Below are 8 crystals of space group Pmma. For each, the table gives bulk modulus, Poisson's ratio, longitudinal speed of sound and transverse speed of sound, calculated with PET-OMat-S in UPET 0.3.1.

| crystal | bulk modulus (GPa) | Poisson's ratio | longitudinal speed of sound (km/s) | transverse speed of sound (km/s) |
|---|---|---|---|---|
| SiGe | 72.18 | 0.2086 | 6.10 | 3.701 |
| TiNbCo4 | 194.86 | 0.2722 | 6.32 | 3.535 |
| HfNiSi2 | 134.62 | 0.2887 | 5.24 | 2.856 |
| Al2CoNi | 164.51 | 0.3661 | 6.17 | 2.835 |
| CoNiAs2 | 142.41 | 0.3262 | 5.24 | 2.663 |
| Fe2CoPd | 166.47 | 0.3546 | 5.13 | 2.436 |
| RuW | 281.78 | 0.3751 | 4.94 | 2.208 |
| LuInCo2 | 93.72 | 0.2947 | 3.95 | 2.132 |

As a rule, a higher longitudinal speed of sound goes with a higher transverse speed of sound. Some crystals may not follow it. Take TiNbCo4 and SiGe. TiNbCo4 has the higher longitudinal speed of sound, 6.32 km/s against 6.10 km/s. But its transverse speed of sound is lower, 3.535 km/s against 3.701 km/s. SiGe and Al2CoNi have nearly the same longitudinal speed of sound, 6.10 km/s and 6.17 km/s. Their transverse speed of sound differs clearly: 3.701 km/s against 2.835 km/s. Of all the crystals here, SiGe has the highest transverse speed of sound. Its value is 3.701 km/s. The lowest transverse speed of sound is that of LuInCo2, 2.132 km/s.